Using GPAW at the PBEsol level, we calculated the density and longitudinal speed of sound of 11 crystals that contain silicon. The results are tabulated below.

```
crystal,density (g/cm³),longitudinal speed of sound (km/s)
HfWSi (P3m1),12.378,4.179
Si3Sn5 (P-43m),4.904,4.453
SiGe3Sn2 (P3m1),5.136,4.612
Zn2Si (antifluorite),5.359,4.675
Si3GeSn2 (Imm2),4.381,5.272
Si3GeSn2 (I-4m2),4.362,5.331
Ta3Si2Ge4 (C222),10.692,5.698
CdSiCS (P3m1),4.972,6.450
Si3Ge (P-4m2),3.137,7.276
Si7Ge (P-43m),2.734,7.893
CaMgSi2O6 (R-3),3.193,8.565
```

The longitudinal speed of sound ranges from 4.179 km/s for HfWSi to 8.565 km/s for CaMgSi2O6. The density and the longitudinal speed of sound broadly move in opposite directions: crystals with a higher density mostly show a lower longitudinal speed of sound.

Compare Ta3Si2Ge4 with Si3Sn5: the former has the higher density, at 10.692 g/cm³ against 4.904 g/cm³, but its longitudinal speed of sound of 5.698 km/s is higher than the 4.453 km/s of Si3Sn5. The 4 crystals that contain tin have a mean longitudinal speed of sound of 4.917 km/s, compared with 6.391 km/s for the rest. Although the density of Si3Sn5 (4.904 g/cm³) is close to that of CdSiCS (4.972 g/cm³), their longitudinal speed of sound differs markedly: 4.453 km/s against 6.450 km/s.